# Table of surface energy and mean nearest-neighbour distance for films with (11-20) faces

Calculated surface energy and mean nearest-neighbour distance for 10 films with (11-20) faces. Method: PET-OMat-S. Code: UPET.

| crystal | crystal structure | film | surface energy (J/m²) | mean nearest-neighbour distance (Å) |
|---|---|---|---|---|
| MgZrN2(11-20) | R-3m | 6.4 Å | 2.2 | 2.0696 |
| Si3SnC4(11-20) | P3m1 | 4.8 Å | 2.1 | 1.8591 |
| CrB2(11-20) | P6/mmm | 4.4 Å | 2.7 | 1.8669 |
| GaAlN2(11-20) | R3m | 6.3 Å | 2.0 | 1.8557 |
| RuMo(11-20) | WC type | 8.3 Å | 2.6 | 2.6091 |
| NiCu(11-20) | R-3m | 5.0 Å | 2.2 | 2.4205 |
| GaInAs2(11-20) | P3m1 | 6.3 Å | 0.4 | 2.5214 |
| ZrHfSe4(11-20) | R-3m | 9.9 Å | -0.4 | 2.6359 |
| PtRu(11-20) | WC type | 6.9 Å | 2.3 | 2.6057 |
| Si2C(11-20) | P3m1 | 8.0 Å | 1.3 | 1.9474 |

Checked surface energy against mean nearest-neighbour distance. No clear relation in this set. For mean nearest-neighbour distance, ZrHfSe4(11-20) is at the top with 2.6359 Å and GaAlN2(11-20) at the bottom with 1.8557 Å.